# Volume per atom and bulk modulus for a set of crystals that contain silicon

Listed here are the volume per atom and bulk modulus of 15 crystals that contain silicon, as obtained from MACE-MPA-0 calculations run in MACE.

| crystal | structure | volume per atom (Å³) | bulk modulus (GPa) |
|---|---|---|---|
| Si2Ge3Pb | I-4m2 | 24.649 | 51.73 |
| Si9Pb | I-4m2 | 22.169 | 73.29 |
| PtSi | zinc blende | 19.723 | 117.05 |
| Zr2Pt2Si3Ge | Pmm2 | 16.919 | 125.16 |
| Zr4Ti3TaSi8 | Pm | 16.307 | 154.92 |
| Hf2NiPtSi2 | P2_1/m | 15.556 | 186.75 |
| HfTi3Si8 | Imm2 | 14.797 | 151.44 |
| WSiGe | Cm | 14.391 | 229.35 |
| Si4Ge3CO16 | C2 | 14.190 | 28.27 |
| Ir3Si | Cu3Au type | 14.015 | 341.38 |
| MnPdSi | P-62m | 13.985 | 132.33 |
| Ta2SiC | P4/mmm | 13.666 | 212.24 |
| VW2Si6 | C2/m | 13.304 | 258.45 |
| Cr3ReSi4 | R3 | 12.964 | 214.45 |
| SiGe2SnO8 | Immm | 9.966 | 211.15 |

Of the crystals in the table, Ir3Si has the highest bulk modulus (341.38 GPa) and Si4Ge3CO16 the lowest (28.27 GPa). In most cases, the crystals with a larger volume per atom are those with a lower bulk modulus. One exception is Ir3Si. Its volume per atom is larger than that of SiGe2SnO8 (14.015 Å³ against 9.966 Å³), and still its bulk modulus, at 341.38 GPa, is higher than that of SiGe2SnO8, at 211.15 GPa. Si4Ge3CO16 and Ir3Si have nearly the same volume per atom (14.190 Å³ and 14.015 Å³) but clearly different bulk modulus (28.27 GPa and 341.38 GPa).